### Point defects in crystals that contain gallium and their maximum gap near the Fermi level and distance to the site's neighbours

The table below lists maximum gap near the Fermi level and distance to the site's neighbours for 13 point defects in crystals that contain gallium. All values are calculated, using LDA in Quantum ESPRESSO 7.5.

```json
[
  {"crystal": "Ga6As5P", "crystal structure": "P3m1", "defect": "Hg-doped, cell of 36 atoms", "max. gap near the Fermi level (eV)": 0.2, "mean distance to neighbours (Å)": 2.52},
  {"crystal": "AlGa2AsP2", "crystal structure": "P3m1", "defect": "12.5% Sn", "max. gap near the Fermi level (eV)": 0.4, "mean distance to neighbours (Å)": 2.55},
  {"crystal": "GaInN2", "crystal structure": "P3m1", "defect": "Zn-doped, cell of 36 atoms", "max. gap near the Fermi level (eV)": 0.5, "mean distance to neighbours (Å)": 1.99},
  {"crystal": "Ga5As4P", "crystal structure": "I-4", "defect": "In-doped, cell of 30 atoms", "max. gap near the Fermi level (eV)": 0.7, "mean distance to neighbours (Å)": 2.57},
  {"crystal": "GaIn5P6", "crystal structure": "Pm", "defect": "Zn-doped, cell of 24 atoms", "max. gap near the Fermi level (eV)": 0.7, "mean distance to neighbours (Å)": 2.34},
  {"crystal": "GaAlN2", "crystal structure": "P3m1", "defect": "25% Sn", "max. gap near the Fermi level (eV)": 0.9, "mean distance to neighbours (Å)": 2.17},
  {"crystal": "Ga5As3P2", "crystal structure": "I-4m2", "defect": "Si-doped, cell of 30 atoms", "max. gap near the Fermi level (eV)": 0.9, "mean distance to neighbours (Å)": 2.37},
  {"crystal": "GaN", "crystal structure": "Cmc2_1", "defect": "25% C, +1.2% biaxial strain in the (11-20) plane", "max. gap near the Fermi level (eV)": 1.0, "mean distance to neighbours (Å)": 1.98},
  {"crystal": "AlGaIn2O6", "crystal structure": "P-6m2", "defect": "Cl-doped, cell of 40 atoms", "max. gap near the Fermi level (eV)": 1.8, "mean distance to neighbours (Å)": 2.21},
  {"crystal": "MgGa2O4", "crystal structure": "spinel", "defect": "Bi-doped, cell of 28 atoms", "max. gap near the Fermi level (eV)": 2.2, "mean distance to neighbours (Å)": 2.20},
  {"crystal": "Al5Ga3N8", "crystal structure": "Cm", "defect": "Ge-doped, cell of 32 atoms", "max. gap near the Fermi level (eV)": 3.1, "mean distance to neighbours (Å)": 1.95},
  {"crystal": "Al2GaN3", "crystal structure": "P3m1", "defect": "8.33% Sc", "max. gap near the Fermi level (eV)": 3.3, "mean distance to neighbours (Å)": 2.04},
  {"crystal": "Al5GaN6", "crystal structure": "P31m", "defect": "6.67% Zn", "max. gap near the Fermi level (eV)": 3.6, "mean distance to neighbours (Å)": 1.98}
]
```

Distance to the site's neighbours and maximum gap near the Fermi level tend to go opposite ways. Where the distance to the site's neighbours is larger, the maximum gap near the Fermi level is usually smaller. Cl-doped AlGaIn2O6 and Zn-doped GaInN2 go against this. Cl-doped AlGaIn2O6 has the larger distance to the site's neighbours of the two (2.21 Å against 1.99 Å), but its maximum gap near the Fermi level is larger: 1.8 eV against 0.5 eV. The maximum gap near the Fermi level ranges from 0.2 eV for Hg-doped Ga6As5P to 3.6 eV for Al5GaN6 with 6.67% Zn. A similar distance to the site's neighbours doesn't mean a similar maximum gap near the Fermi level. Zn-doped GaInN2 has 1.99 Å and Al5GaN6 with 6.67% Zn has 1.98 Å, yet their maximum gaps near the Fermi level are 0.5 eV and 3.6 eV.